Listed here are 11 crystals of space group Pm-3m together with their density and volume per atom. The calculations used PBE as implemented in VASP 6.6.1. The mean atomic mass follows directly from each formula and is not a result of the calculations.

| crystal | mean atomic mass (u) | density (g/cm³) | volume per atom (Å³) |
|---|---|---|---|
| ZnS7 | 36 | 3.6 | 16.9 |
| BaCa3O4 | 40 | 4.0 | 16.7 |
| VAl3N4 | 23 | 4.5 | 8.6 |
| Sc4Hf | 72 | 4.7 | 25.1 |
| NaZr4 | 78 | 5.1 | 25.0 |
| Cu4Sn | 75 | 5.6 | 22.2 |
| Ba3ZnO4 | 68 | 5.6 | 20.0 |
| Be3CdTe4 | 81 | 6.1 | 22.1 |
| Ga3Mo3Cl | 76 | 6.8 | 18.7 |
| Ru3Sb5 | 114 | 8.7 | 21.8 |
| Lu4C3 | 105 | 10.4 | 16.8 |

- As a rule, the entries with a higher mean atomic mass are also those with a higher density.
- NaZr4 and Cu4Sn go against this: NaZr4 has the higher mean atomic mass of the two (78 u against 75 u), yet its density is lower, 5.1 g/cm³ against 5.6 g/cm³.
- The lower density of NaZr4 comes entirely from the space its atoms occupy. Its volume per atom is 25.0 Å³, compared with 22.2 Å³ for Cu4Sn, and this more than offsets its heavier atoms.
- Of all entries, Lu4C3 has the highest density (10.4 g/cm³) and ZnS7 the lowest (3.6 g/cm³).